Here you'll find 8 films with (100) faces. For each, the mean nearest-neighbour distance, surface energy, ionisation energy and minimum direct gap were calculated with r2SCAN in VASP.

<table>
<tr><th>crystal</th><th>crystal structure</th><th>film</th><th>mean nearest-neighbour distance (Å)</th><th>surface energy (J/m²)</th><th>ionisation energy (eV)</th><th>minimum direct gap (eV)</th></tr>
<tr><td>Ga3Sb2P(100)</td><td>Imm2</td><td>6.2 Å</td><td>2.45</td><td>0.642</td><td>5.1</td><td>0.81</td></tr>
<tr><td>Pb5SeS4(100)</td><td>C2/m</td><td>18.5 Å</td><td>2.83</td><td>0.411</td><td>4.7</td><td>0.88</td></tr>
<tr><td>YSc4N5(100)</td><td>I4/m</td><td>7.2 Å</td><td>2.11</td><td>1.718</td><td>3.6</td><td>1.45</td></tr>
<tr><td>AlInTl2Se4(100)</td><td>I-42m</td><td>8.0 Å</td><td>2.65</td><td>0.191</td><td>6.1</td><td>1.51</td></tr>
<tr><td>Al2InSb3(100)</td><td>Imm2</td><td>4.4 Å</td><td>2.65</td><td>0.477</td><td>5.3</td><td>1.71</td></tr>
<tr><td>HfSnO4(100)</td><td>Cmmm</td><td>10.2 Å</td><td>2.02</td><td>1.279</td><td>7.5</td><td>1.78</td></tr>
<tr><td>CdHgS2(100)</td><td>Pmn2_1</td><td>6.3 Å</td><td>2.48</td><td>0.331</td><td>6.1</td><td>2.02</td></tr>
<tr><td>HfO2(100)</td><td>rutile</td><td>12.0 Å</td><td>2.02</td><td>1.539</td><td>8.0</td><td>4.66</td></tr>
</table>

- At 4.66 eV, the minimum direct gap of HfO2(100) is the largest minimum direct gap here. The smallest minimum direct gap is that of Ga3Sb2P(100), at 0.81 eV.
- The minimum direct gap and the ionisation energy mostly move together, so a larger minimum direct gap usually means a higher ionisation energy.
- YSc4N5(100) doesn't follow this tendency: its minimum direct gap is larger than that of Ga3Sb2P(100) (1.45 eV against 0.81 eV), yet its ionisation energy is lower (3.6 eV against 5.1 eV).